Below are the lattice parameter a, maximum zone-centre phonon frequency without LO shift and density of 17 crystals with the Heusler structure, each calculated with MACE-MPA-0 using MACE.

```json
[
  {"crystal": "MnBe2Co", "a (Å)": 5.316, "max. phonon at Γ, no LO shift (cm⁻¹)": 489, "density (g/cm³)": 5.83},
  {"crystal": "LiCo2Sn", "a (Å)": 5.960, "max. phonon at Γ, no LO shift (cm⁻¹)": 353, "density (g/cm³)": 7.64},
  {"crystal": "MnAlCu2", "a (Å)": 5.944, "max. phonon at Γ, no LO shift (cm⁻¹)": 269, "density (g/cm³)": 6.61},
  {"crystal": "TiNbAl2", "a (Å)": 6.472, "max. phonon at Γ, no LO shift (cm⁻¹)": 264, "density (g/cm³)": 4.77},
  {"crystal": "LiCdAg2", "a (Å)": 6.633, "max. phonon at Γ, no LO shift (cm⁻¹)": 259, "density (g/cm³)": 7.63},
  {"crystal": "Mg2AgAu", "a (Å)": 6.617, "max. phonon at Γ, no LO shift (cm⁻¹)": 227, "density (g/cm³)": 8.10},
  {"crystal": "Ni2SiGe", "a (Å)": 5.802, "max. phonon at Γ, no LO shift (cm⁻¹)": 216, "density (g/cm³)": 7.42},
  {"crystal": "Lu2MgAl", "a (Å)": 7.226, "max. phonon at Γ, no LO shift (cm⁻¹)": 193, "density (g/cm³)": 7.06},
  {"crystal": "FeNi2Ru", "a (Å)": 5.826, "max. phonon at Γ, no LO shift (cm⁻¹)": 192, "density (g/cm³)": 9.21},
  {"crystal": "MnCo2Pb", "a (Å)": 6.144, "max. phonon at Γ, no LO shift (cm⁻¹)": 191, "density (g/cm³)": 10.88},
  {"crystal": "NbNiMo2", "a (Å)": 6.221, "max. phonon at Γ, no LO shift (cm⁻¹)": 184, "density (g/cm³)": 9.48},
  {"crystal": "ScGa2Au", "a (Å)": 6.623, "max. phonon at Γ, no LO shift (cm⁻¹)": 173, "density (g/cm³)": 8.72},
  {"crystal": "FePd2Pt", "a (Å)": 6.239, "max. phonon at Γ, no LO shift (cm⁻¹)": 166, "density (g/cm³)": 12.68},
  {"crystal": "Zn2NiAu", "a (Å)": 6.105, "max. phonon at Γ, no LO shift (cm⁻¹)": 166, "density (g/cm³)": 11.28},
  {"crystal": "CuAg2Sn", "a (Å)": 6.596, "max. phonon at Γ, no LO shift (cm⁻¹)": 139, "density (g/cm³)": 9.21},
  {"crystal": "TiHgPt2", "a (Å)": 6.510, "max. phonon at Γ, no LO shift (cm⁻¹)": 135, "density (g/cm³)": 15.38},
  {"crystal": "HfAu2Sn", "a (Å)": 6.887, "max. phonon at Γ, no LO shift (cm⁻¹)": 108, "density (g/cm³)": 14.05}
]
```

For maximum zone-centre phonon frequency without LO shift, the range runs from 108 cm⁻¹ for HfAu2Sn up to 489 cm⁻¹ for MnBe2Co. The density and the maximum zone-centre phonon frequency without LO shift tend to move in opposite directions in this table.

I note an exception in LiCo2Sn and Lu2MgAl. The density is 7.64 g/cm³ for LiCo2Sn and 7.06 g/cm³ for Lu2MgAl, and the maximum zone-centre phonon frequency without LO shift is 353 cm⁻¹ and 193 cm⁻¹, so the maximum zone-centre phonon frequency without LO shift of LiCo2Sn is higher. MnCo2Pb compared with CuAg2Sn is a further case. Its density is higher (10.88 g/cm³ vs. 9.21 g/cm³), and its maximum zone-centre phonon frequency without LO shift is nevertheless higher (191 cm⁻¹ vs. 139 cm⁻¹). Mean maximum zone-centre phonon frequency without LO shift: 344 cm⁻¹ for the 3 crystals that contain cobalt, 192 cm⁻¹ for all others.